**Films with (11-20) faces: density of states near the Fermi level and mean nearest-neighbour distance**

Each row of the table is one of 17 films with (11-20) faces. The columns give the density of states near the Fermi level and mean nearest-neighbour distance from PBEsol calculations. The unnamed code was used for all of them.

| crystal | crystal structure | film | DOS within 0.2 eV of the Fermi level (states/eV per atom) | mean nearest-neighbour distance (Å) |
|---|---|---|---|---|
| TaSiC2(11-20) | – | 10 Å, Ta at the surface | 0.25 | 1.9052 |
| Ta2NbSi3C6(11-20) | – | 10 Å, Nb at the surface | 0.26 | 1.9064 |
| ScInTe2(11-20) | R-3m | 10.4 Å | 0.27 | 2.9235 |
| MgZnCuO3(11-20) | P3m1 | 4.8 Å | 0.35 | 1.8676 |
| Ti2VCN2(11-20) | P3m1 | 8.9 Å | 0.41 | 1.9924 |
| NbMoN2(11-20) | P-6m2 | 8.7 Å | 0.41 | 2.0996 |
| TiCrC2(11-20) | R-3m | 8.8 Å | 0.47 | 1.9797 |
| Zr3NbW2C6(11-20) | – | 9 Å, Nb at the surface | 0.51 | 2.1547 |
| TaC(11-20) | WC type | 9.1 Å | 0.56 | 2.1597 |
| ZrHfCO(11-20) | R3m | 4.9 Å | 0.56 | 2.2026 |
| TaNbC2(11-20) | R-3m | 4.7 Å | 0.59 | 2.1610 |
| TiWPC(11-20) | R3m | 9.4 Å | 0.64 | 2.1677 |
| MoN(11-20) | WC type | 7.1 Å | 0.67 | 2.1022 |
| ThAl2(11-20) | P6/mmm | 6.6 Å | 0.96 | 2.7957 |
| SrPdP(11-20) | P6_3/mmc | 6.1 Å | 0.99 | 2.5766 |
| RuMo(11-20) | WC type | 6.8 Å | 1.17 | 2.5778 |
| CrNi3(11-20) | P-6m2 | 3.7 Å | 1.64 | 2.2705 |

Of all crystals in the table, ScInTe2(11-20) has the largest mean nearest-neighbour distance, at 2.9235 Å. The smallest mean nearest-neighbour distance belongs to MgZnCuO3(11-20), at 1.8676 Å. Crystals with a higher density of states near the Fermi level mostly have a larger mean nearest-neighbour distance as well. This is a tendency, not a strict rule. An exception appears with MoN(11-20) and ScInTe2(11-20). Of the two, MoN(11-20) has the higher density of states near the Fermi level: 0.67 states/eV per atom versus 0.27 states/eV per atom. Its mean nearest-neighbour distance, however, is smaller: 2.1022 Å versus 2.9235 Å.